Maximum shift of a host atom and density of states near the Fermi level of hydrogen interstitials

The table lists the maximum shift of a host atom and density of states near the Fermi level of 10 hydrogen interstitials, calculated with PBE in VASP.

| crystal | crystal structure | defect | max. shift of a host atom (Å) | DOS within 0.4 eV of the Fermi level (states/eV per atom) |
|---|---|---|---|---|
| CoO | R-3m | H interstitial, cell of 29 atoms | 0.41 | 0.81 |
| LaZn2 | cubic Laves | H interstitial, cell of 25 atoms | 0.19 | 0.61 |
| Al3CuAg2 | P3m1 | H interstitial, cell of 25 atoms | 0.04 | 0.29 |
| NiSbTe4 | P2/m | H interstitial, cell of 25 atoms | 0.66 | 0.55 |
| Co2NiSi6 | P-3m1 | H interstitial, cell of 37 atoms | 0.14 | 0.21 |
| LaC2 | I4/mmm | H interstitial, cell of 25 atoms | 0.07 | 0.33 |
| TaSi2 | P6_422 | H interstitial, cell of 28 atoms | 0.14 | 0.30 |
| Al3Pt2 | P-3m1 | H interstitial, cell of 31 atoms | 0.17 | 0.19 |
| HfTi2CN2 | I4/mmm | H interstitial, cell of 31 atoms | 0.22 | 0.36 |
| YGa5Co | P4/mmm | H interstitial, cell of 29 atoms | 0.14 | 0.35 |

Where the density of states near the Fermi level is higher, the maximum shift of a host atom tends to be larger too. The trend fails for the H interstitial in LaC2 against the H interstitial in Al3Pt2. With the higher density of states near the Fermi level (0.33 states/eV per atom against 0.19 states/eV per atom), the H interstitial in LaC2 has the smaller maximum shift of a host atom (0.07 Å against 0.17 Å). Of all entries, the H interstitial in NiSbTe4 has the largest maximum shift of a host atom, at 0.66 Å, while the H interstitial in Al3CuAg2 has the smallest, at 0.04 Å.